The following values of formation energy and band gap for 11 crystals of space group Pmn2_1 that contain tellurium are calculated, not measured. The calculations used rev-vdW-DF2 as implemented in Quantum ESPRESSO. The mean atomic mass given for each crystal follows from its formula alone.

| crystal | formation energy (eV/atom) | band gap (eV) | mean atomic mass (u) |
|---|---|---|---|
| GeSnTe2 | -0.1645 | 0.00 | 112 |
| HgSnTeSe | -0.1948 | 0.00 | 131 |
| WSnTe4 | 0.0134 | 0.00 | 135 |
| ZnSnTe2 | -0.1919 | 0.29 | 110 |
| SnPbTe2 | -0.3527 | 0.38 | 145 |
| SiSnTe2F2 | -1.2130 | 0.50 | 73 |
| ZnPbTe2 | -0.2289 | 0.55 | 132 |
| SnPbTeSe | -0.3984 | 0.59 | 133 |
| Mo2Te3Se | -0.3236 | 0.64 | 109 |
| CdPbTe2 | -0.2361 | 0.67 | 144 |
| W2TeSe3 | -0.4054 | 0.83 | 122 |

The formation energy is highest for WSnTe4, at 0.0134 eV/atom, and lowest for SiSnTe2F2, at -1.2130 eV/atom. Crystals with a higher formation energy generally have a smaller band gap, though not without exception. CdPbTe2 does not follow this pattern: its formation energy is higher than that of SiSnTe2F2 (-0.2361 eV/atom against -1.2130 eV/atom), yet its band gap is larger (0.67 eV against 0.50 eV).